This table covers 12 crystals of space group I4/mmm. For each, it gives the minimum optical phonon frequency, maximum zone-centre phonon frequency without LO shift and mean nearest-neighbour distance, calculated with PET-OMAD-S in UPET.

\begin{tabular}{lrrr}
\hline
crystal & min. optical phonon at Γ (cm⁻¹) & max. phonon at Γ, no LO shift (cm⁻¹) & mean nearest-neighbour distance (Å) \\
\hline
Sr2TiO4 & 115 & 544 & 2.10 \\
Sr2SnO4 & 80 & 698 & 2.14 \\
Y2BiO2 & 59 & 532 & 2.47 \\
VW4Si10 & 68 & 424 & 2.56 \\
AlTc2 & 261 & 353 & 2.60 \\
TiAl4Cu & 55 & 402 & 2.62 \\
AlRe2 & 197 & 361 & 2.63 \\
MgSn2SeS2 & 28 & 257 & 2.70 \\
AlAg8 & 88 & 198 & 2.82 \\
Al2Ga & 82 & 280 & 2.83 \\
CaAl2 & 169 & 254 & 2.92 \\
Na4AsBr & 43 & 201 & 3.03 \\
\hline
\end{tabular}

Crystals with a higher maximum zone-centre phonon frequency without LO shift tend to have a smaller mean nearest-neighbour distance. Compare CaAl2 with AlAg8. The maximum zone-centre phonon frequency without LO shift of CaAl2 is higher, at 254 cm⁻¹ against 198 cm⁻¹. But its mean nearest-neighbour distance is larger, at 2.92 Å against 2.82 Å. Na4AsBr has the largest mean nearest-neighbour distance, 3.03 Å. Sr2TiO4 has the smallest mean nearest-neighbour distance, 2.10 Å.